Calculated values of elastic constant C33, maximum zone-centre phonon frequency without LO shift and elastic constant C13 are given below for 11 crystals that contain germanium. All were obtained with CHGNet 0.3.0 in the chgnet package.

| crystal | structure | C33 (GPa) | max. phonon at Γ, no LO shift (cm⁻¹) | C13 (GPa) |
|---|---|---|---|---|
| ZrHfGeO6 | P3m1 | 303 | 605.62 | 219.62 |
| Ni3GeS4O | P-6m2 | 316 | 910.80 | 66.37 |
| GeO2 | rutile | 444 | 766.34 | 120.37 |
| Ca2VGeO6 | P4/mmm | 230 | 668.18 | 127.81 |
| Ca2TiGeO6 | P4/mmm | 305 | 784.08 | 119.33 |
| GeO2 | P4_2/mnm | 444 | 766.57 | 120.21 |
| HfGeO4 | R-3m | 216 | 639.49 | 234.03 |
| V3GeS4O | P-6m2 | 255 | 930.07 | 70.46 |
| Sr2MnGeO6 | P-3m1 | 230 | 676.88 | 42.57 |
| HfGeO4 | I-4m2 | 269 | 668.79 | 149.97 |
| Ti3GeS4O | P-6m2 | 205 | 915.04 | 22.80 |

- The elastic constant C13 and the maximum zone-centre phonon frequency without LO shift tend to move in opposite directions, a higher elastic constant C13 usually being accompanied by a lower maximum zone-centre phonon frequency without LO shift.
- An exception is seen for Ca2TiGeO6 and Sr2MnGeO6: Ca2TiGeO6 has the higher elastic constant C13 of the two (119.33 GPa against 42.57 GPa), yet its maximum zone-centre phonon frequency without LO shift is higher (784.08 cm⁻¹ against 676.88 cm⁻¹).
- At the ends of the range of the maximum zone-centre phonon frequency without LO shift stand V3GeS4O (930.07 cm⁻¹) and ZrHfGeO6 (605.62 cm⁻¹).
- The 3 crystals that contain sulfur have a mean maximum zone-centre phonon frequency without LO shift of 918.64 cm⁻¹, the others one of 696.99 cm⁻¹.